Here we look at 18 crystals with the spinel structure. Their maximum zone-centre phonon frequency without LO shift and volume per atom were calculated with SevenNet-l3i5 in SevenNet and are given in the table.

| crystal | max. phonon at Γ, no LO shift (cm⁻¹) | volume per atom (Å³) |
|---|---|---|
| NiRh2O4 | 602.9 | 11.420 |
| Mn2NiTe4 | 219.3 | 23.835 |
| Mn2SiO4 | 772.5 | 11.049 |
| Sc2ZnO4 | 582.0 | 12.193 |
| LiCu2F4 | 391.8 | 11.793 |
| ZnAl2O4 | 746.8 | 9.764 |
| Cr2GeO4 | 594.1 | 12.071 |
| ZnGa2O4 | 646.5 | 10.807 |
| Mn2NiSe4 | 343.6 | 19.014 |
| Ti2GeO4 | 404.0 | 12.257 |
| Ti2FeS4 | 410.9 | 17.894 |
| Al2CuSe4 | 288.6 | 20.959 |
| Cu2SnO4 | 541.0 | 11.766 |
| ZnIn2O4 | 556.6 | 13.284 |
| Na2WO4 | 873.6 | 14.257 |
| Li2WO4 | 878.6 | 11.354 |
| MnGa2O4 | 660.0 | 11.291 |
| Mn2GeO4 | 660.0 | 11.697 |

As a rule of thumb for this table, the volume per atom is smaller in crystals whose maximum zone-centre phonon frequency without LO shift is higher. Not every pair fits. Na2WO4 has a maximum zone-centre phonon frequency without LO shift of 873.6 cm⁻¹ and NiRh2O4 one of 602.9 cm⁻¹, so the maximum zone-centre phonon frequency without LO shift of Na2WO4 is higher, but the volume per atom of Na2WO4 is larger: 14.257 Å³, compared with 11.420 Å³ for NiRh2O4. We find a further case in ZnIn2O4 and LiCu2F4. With 556.6 cm⁻¹, the maximum zone-centre phonon frequency without LO shift of ZnIn2O4 is higher than the 391.8 cm⁻¹ of LiCu2F4, yet the volume per atom of ZnIn2O4, 13.284 Å³, is larger than that of LiCu2F4, 11.793 Å³. A similar maximum zone-centre phonon frequency without LO shift does not mean a similar volume per atom: Ti2GeO4 has 404.0 cm⁻¹ and Ti2FeS4 has 410.9 cm⁻¹, but their volumes per atom are 12.257 Å³ and 17.894 Å³.